Table: bulk modulus, mean nearest-neighbour distance, minimum optical phonon frequency and shear modulus of crystals of space group Pmm2 that contain phosphorus

The table below lists the bulk modulus, mean nearest-neighbour distance, minimum optical phonon frequency and shear modulus of 12 crystals of space group Pmm2 that contain phosphorus, all calculated with PET-OMAD-S in UPET 0.3.1.

| crystal | bulk modulus (GPa) | mean nearest-neighbour distance (Å) | min. optical phonon at Γ (cm⁻¹) | shear modulus (GPa) |
|---|---|---|---|---|
| B4SbAs2P | 133.08 | 2.0301 | 122.9 | 100.5 |
| Ga8SbAs6P | 62.65 | 2.4367 | 63.9 | 37.5 |
| Al8SbAs6P | 66.57 | 2.4474 | 72.8 | 35.7 |
| AlGa3Sb2P2 | 62.22 | 2.4579 | 51.7 | 34.1 |
| AlTlAsP | 61.54 | 2.4661 | 59.4 | 28.1 |
| Al6Sb3AsP2 | 62.54 | 2.5042 | 49.8 | 31.9 |
| GaInSbP | 55.68 | 2.5133 | 56.2 | 25.3 |
| GaBiSbP | 41.57 | 2.6034 | 48.8 | 14.0 |
| In8SbAs6P | 52.44 | 2.6239 | 43.9 | 24.7 |
| Mg3SbP | 43.50 | 2.6536 | 70.5 | 21.9 |
| Cd3AsP | 54.88 | 2.6746 | 25.1 | 20.3 |
| Sr3SbP | 27.40 | 3.0627 | 61.3 | 12.6 |

At the top of the range for mean nearest-neighbour distance stood Sr3SbP with 3.0627 Å, and at the bottom stood B4SbAs2P with 2.0301 Å. In most cases, a crystal with a higher shear modulus showed a smaller mean nearest-neighbour distance. Mg3SbP and GaBiSbP were one exception. Although Mg3SbP had the higher shear modulus (21.9 GPa, against 14.0 GPa for GaBiSbP), its mean nearest-neighbour distance of 2.6536 Å was larger than the 2.6034 Å of GaBiSbP.

Not all of these crystals have necessarily been made. Some exist only on paper, and the calculations did not decide the question.